## Table of mean nearest-neighbour distance, band gap and formation energy for crystals of space group P3m1

VASP calculations at the rev-vdW-DF2 level provide the mean nearest-neighbour distance, band gap and formation energy listed here for 6 crystals of space group P3m1.

```
crystal	mean nearest-neighbour distance (Å)	band gap (eV)	formation energy (eV/atom)
Zn2SeS	2.34	0.00	-0.543
HfPtS4	2.47	0.68	-1.094
AlAuAsCl	2.51	0.00	-0.115
ZrHfTi2Se8	2.62	0.00	-1.237
GeBi2Sb2Te7	3.05	0.25	-0.164
SnBi2Sb2Te7	3.10	0.15	-0.201
```

Across the table, knowing the band gap of a crystal says little about its mean nearest-neighbour distance.